For 10 crystals that contain selenium, the mean nearest-neighbour distance and band gap were computed with PBE. The program used was the unnamed code. The table summarises the results. The mean atomic mass given in the table is not a result of the calculations. It follows directly from the chemical formula.

```
crystal       structure  mean atomic mass (u)  mean nearest-neighbour distance (Å)  band gap (eV)
In4SeS3              Pm                 79.30                                 2.57          1.331
LuSe          rock salt                126.97                                 2.82          0.000
In3TlCdAs4Se        R3m                103.99                                 2.67          0.000
Bi2SeO2          I4/mmm                105.79                                 2.54          0.394
Sn4Te2SeS5           Cm                 80.78                                 2.67          0.000
BaMgSeO              Pm                 64.15                                 2.29          1.945
K2ZnSiSe4           I-4                 60.94                                 2.59          2.210
CdSnTeSe           P3m1                109.42                                 2.81          0.000
SnPb3Se4          Pm-3m                132.02                                 3.09          0.000
MgSe             P6_3mc                 51.64                                 2.60          2.544
```

Of the crystals in the table, SnPb3Se4 has the largest mean nearest-neighbour distance, 3.09 Å, and BaMgSeO has the smallest, 2.29 Å. The table suggests an inverse connection between mean nearest-neighbour distance and band gap. Crystals with a larger mean nearest-neighbour distance usually show a smaller band gap. The trend does not hold for MgSe and Bi2SeO2. Although the mean nearest-neighbour distance of MgSe is larger (2.60 Å compared with 2.54 Å), its band gap of 2.544 eV is larger than the 0.394 eV of Bi2SeO2.